Screening results: volume per atom, formation energy and band gap for crystals that contain oxygen

For this screening we calculated the volume per atom, formation energy and band gap of 9 crystals that contain oxygen using PBE as implemented in VASP 6.6.1, and the results are collected in the table. The mean atomic mass in the table is not a calculated result but follows directly from each formula.

```
crystal	structure	volume per atom (Å³)	formation energy (eV/atom)	band gap (eV)	mean atomic mass (u)
Hf3NbO8	P-4m2	11.104	-3.212	0.000	63.0
SrFeRuPbO6	F-43m	12.504	-1.475	0.000	54.8
ScBiO3	R3c	14.116	-2.369	3.108	60.4
MnZnSn2O6	R3	12.198	-1.512	0.000	45.4
NiO2	Fd-3m	10.606	-0.694	1.121	30.2
LaGdO3	P3m1	15.553	-3.436	3.187	68.8
La2YAlO6	Pm	17.229	-3.301	3.221	49.0
ScTaO4	Cmc2_1	13.096	-3.081	3.438	48.3
Ba3Sn2O7	I4/mmm	15.937	-2.301	1.626	63.5
```

Crystals with a larger band gap mostly have a larger volume per atom as well, though the trend is not strict. An exception to this trend shows up with ScTaO4 and Ba3Sn2O7. Although ScTaO4 has the larger band gap of the two (3.438 eV against 1.626 eV), its volume per atom is smaller, at 13.096 Å³ against 15.937 Å³. The same happens with NiO2 and SrFeRuPbO6. Although NiO2 has the larger band gap of the two (1.121 eV versus 0.000 eV), its volume per atom is smaller, with 10.606 Å³ for NiO2 against 12.504 Å³ for SrFeRuPbO6.